# Calculated mean nearest-neighbour distance, band gap and surface energy of films with (100) faces that contain phosphorus

We calculate the mean nearest-neighbour distance, band gap and surface energy of 7 films with (100) faces that contain phosphorus with r2SCAN+rVV10 in the unnamed plane-wave code, and the following table reports the results.

<table>
<tr><th>crystal</th><th>crystal structure</th><th>film</th><th>mean nearest-neighbour distance (Å)</th><th>band gap (eV)</th><th>surface energy (J/m²)</th></tr>
<tr><td>GaNi7P2(100)</td><td>I4/mmm</td><td>7.2 Å</td><td>2.2311</td><td>0.0</td><td>2.144</td></tr>
<tr><td>BeCdSn2P4(100)</td><td>I-4</td><td>14.2 Å</td><td>2.3130</td><td>0.2</td><td>1.167</td></tr>
<tr><td>Ca4P2O(100)</td><td>I4/mmm</td><td>9.0 Å</td><td>2.5180</td><td>1.0</td><td>1.037</td></tr>
<tr><td>Ga3As2P(100)</td><td>I-4m2</td><td>10.0 Å</td><td>2.3856</td><td>1.0</td><td>0.921</td></tr>
<tr><td>LaZnPO(100)</td><td>P4/nmm</td><td>12.0 Å</td><td>2.3478</td><td>1.4</td><td>1.166</td></tr>
<tr><td>Al4GaP5(100)</td><td>Imm2</td><td>7.8 Å</td><td>2.3278</td><td>1.7</td><td>1.134</td></tr>
<tr><td>Li3PS4(100)</td><td>I-42m</td><td>5.5 Å</td><td>2.1403</td><td>3.1</td><td>0.599</td></tr>
</table>

The table shows a general tendency for the surface energy to drop as the band gap grows. One exception concerns Al4GaP5(100) and Ga3As2P(100): Al4GaP5(100) has the larger band gap, 1.7 eV compared with 1.0 eV, but its surface energy, 1.134 J/m², is higher than the 0.921 J/m² of Ga3As2P(100). Among these crystals, Li3PS4(100) has the largest band gap, 3.1 eV, and GaNi7P2(100) the smallest, 0.0 eV.